Computed values of Poisson's ratio, volume per atom and bulk modulus for crystals of space group Cm

The Poisson's ratio, volume per atom and bulk modulus of 9 crystals of space group Cm were calculated with PET-OMat-S by means of UPET. The values are reported in the table below.

```
crystal       Poisson's ratio  volume per atom (Å³)  bulk modulus (GPa)
Sc2Sn2Se5               0.272                 26.73                  41
WMoSi2Ge2               0.197                 14.49                 180
La2Ga3In9               0.300                 26.19                  47
Al3Ga3AsN5              0.251                 12.76                 142
ZnCd4Te2Se2S            0.328                 30.03                  43
Ta3NbN4O4               0.361                 13.81                 221
Sc3AlIn2N6              0.242                 11.55                 180
AlGa2In3Te6             0.300                 28.74                  37
Cs3K9Zn2Se8             0.290                 35.64                  17
```

Among the crystals listed, Ta3NbN4O4 has the highest bulk modulus, at 221 GPa, whereas the lowest bulk modulus, 17 GPa, belongs to Cs3K9Zn2Se8. Crystals with a higher bulk modulus tend to have a smaller volume per atom. An exception is provided by WMoSi2Ge2 and Al3Ga3AsN5. The bulk modulus is higher for WMoSi2Ge2, at 180 GPa compared with 142 GPa, yet the volume per atom of WMoSi2Ge2 is larger, at 14.49 Å³ compared with 12.76 Å³. A mean bulk modulus of 181 GPa is obtained for the 3 crystals that contain nitrogen, as compared with 61 GPa for the others.